## Table of maximum zone-centre phonon frequency without LO shift and Debye temperature for crystals of three elements

For 10 crystals of three elements, maximum zone-centre phonon frequency without LO shift and Debye temperature were calculated with PET-OMat-S using UPET. The results are listed below.

```
crystal           max. phonon at Γ, no LO shift (cm⁻¹)  elastic Debye temperature (K)
Pb7TeSe6 (C2/m)                                  134.8                            177
NiRhRu (I4mm)                                    252.3                            481
Cd5Hg2S7 (R3m)                                   280.0                            204
MnFeCo2 (C2/m)                                   307.9                            459
Al3Sb2As (P3m1)                                  351.3                            302
NiRu3Si8 (Pm-3m)                                 364.2                            415
Al5Fe2Ni3 (C2/m)                                 369.5                            543
NbCoSi2 (P4/mmm)                                 389.6                            391
MnCoP2 (Pmn2_1)                                  425.9                            600
V2CN (P-6m2)                                     693.9                            632
```

Debye temperature and maximum zone-centre phonon frequency without LO shift tend to rise together: where Debye temperature is higher, maximum zone-centre phonon frequency without LO shift is usually higher. An exception: NiRhRu has a Debye temperature of 481 K against 302 K for Al3Sb2As, so the higher value, but a maximum zone-centre phonon frequency without LO shift of 252.3 cm⁻¹ against 351.3 cm⁻¹, which is lower. At the top of the maximum zone-centre phonon frequency without LO shift range is V2CN with 693.9 cm⁻¹. At the bottom is Pb7TeSe6 with 134.8 cm⁻¹.